What follows is a table of 7 crystals that contain scandium. For each, the band gap and effective electron mass come from calculations with r2SCAN+rVV10, carried out in VASP 6.6.1. Before these calculations, each structure was relaxed with another method, PBE.

```
crystal             band gap (eV)  electron mass (mₑ)
Sc2AlGaO6 (R3)               5.17                 0.6
ScTaO4 (P2_1/c)              4.14                 1.4
MgScGaO4 (R3m)               3.60                 0.4
LaScBi2O6 (R3)               3.34                 0.9
LuScAl2O6 (P4/mmm)           2.18                 0.7
YScAl2O6 (P4/mmm)            2.18                 0.7
Sc2AlGaN4 (P-1)              1.45                 0.4
```

On average, the effective electron mass is 0.5 mₑ for the 3 crystals that contain gallium and 0.9 mₑ for the remaining ones. Among these crystals, no consistent link between the effective electron mass and the band gap stands out. One limitation applies throughout: calculations like these do not establish that each crystal can be made, and some are purely hypothetical.